# Computed values of effective electron mass, band gap and effective hole mass in crystals of space group I-4m2

The workflow computed effective electron mass, band gap and effective hole mass for 16 crystals of space group I-4m2. It used PBEsol as the method and GPAW 26.7.0 as the program. The results are collected in the following table. Unlike the other values, the mean atomic mass requires no calculation. The formula determines it.

| crystal | mean atomic mass (u) | electron mass (mₑ) | band gap (eV) | hole mass (mₑ) |
|---|---|---|---|---|
| Zn8Te4SeS3 | 75.5 | 0.113 | 0.878 | 0.2 |
| CsKAgBiI4Br2 | 115.6 | 0.225 | 0.702 | 0.3 |
| Mg3ZnCd4Te8 | 100.5 | 0.104 | 1.207 | 0.2 |
| Al2BP3 | 26.3 | 0.327 | 0.721 | 0.3 |
| KGaF4 | 30.8 | 0.682 | 4.891 | 3.7 |
| ZrTi2GeO8 | 32.3 | 1.024 | 1.790 | 1.8 |
| MgZn2S3 | 41.9 | 0.192 | 2.384 | 0.4 |
| Al8Sb4AsP3 | 54.4 | 0.181 | 0.555 | 0.2 |
| RbGaH4 | 26.5 | 0.376 | 3.657 | 0.9 |
| Lu2H2C | 72.8 | 1.622 | 0.493 | 0.5 |
| Mg3TeSe2 | 59.7 | 0.187 | 1.975 | 0.7 |
| GeSnO4 | 42.6 | 0.227 | 1.296 | 3.0 |
| B3SbP2 | 36.0 | 0.326 | 0.486 | 0.3 |
| BaSrAg4O4 | 72.0 | 0.537 | 1.597 | 0.5 |
| ZrHfTi2O8 | 41.1 | 1.249 | 3.514 | 3.5 |
| B3AsP2 | 28.2 | 0.313 | 1.085 | 0.3 |

In this table, a larger band gap tends to go with a larger effective hole mass. The tendency has exceptions. Mg3ZnCd4Te8 and Lu2H2C are an example of an exception. Although the band gap of Mg3ZnCd4Te8 is larger, at 1.207 eV against 0.493 eV, its effective hole mass is smaller, at 0.2 mₑ against 0.5 mₑ. Another exception is MgZn2S3 compared with GeSnO4. MgZn2S3 has the larger band gap, at 2.384 eV against 1.296 eV. Its effective hole mass is nonetheless smaller, at 0.4 mₑ against 3.0 mₑ. Consider the 4 crystals that contain oxygen. Their effective hole mass averages 2.2 mₑ. The remaining crystals average 0.7 mₑ. The results say nothing about whether every crystal can be made. Some of these crystals exist only on paper.